For 6 crystals with the rutile structure, the lattice parameter a, density of states near the Fermi level and density listed here come from calculations with PBEsol, carried out in VASP. The mean atomic mass does not come from the calculations at all but simply from the composition in the formula.

| crystal | mean atomic mass (u) | a (Å) | DOS within 0.2 eV of the Fermi level (states/eV per atom) | density (g/cm³) |
|---|---|---|---|---|
| NaO2 | 18.3 | 4.085 | 1.58 | 2.4 |
| PdO2 | 46.1 | 4.497 | 0.76 | 7.2 |
| AgO2 | 46.6 | 4.582 | 0.33 | 5.6 |
| MoS2 | 53.4 | 5.828 | 0.56 | 4.9 |
| IrS2 | 85.4 | 5.302 | 0.93 | 8.2 |
| Hf2N | 123.7 | 5.288 | 0.41 | 13.7 |

The lattice parameter a spans a range from 4.085 Å for NaO2 up to 5.828 Å for MoS2. In most cases, the crystals with the higher mean atomic mass are also the ones with the larger lattice parameter a.

Not every crystal follows suit. Although Hf2N exceeds MoS2 in mean atomic mass, with 123.7 u against 53.4 u, its lattice parameter a of 5.288 Å is smaller than that of MoS2, which is 5.828 Å. Among the 3 entries that contain oxygen, the mean lattice parameter a is 4.388 Å, while for the others it is 5.473 Å.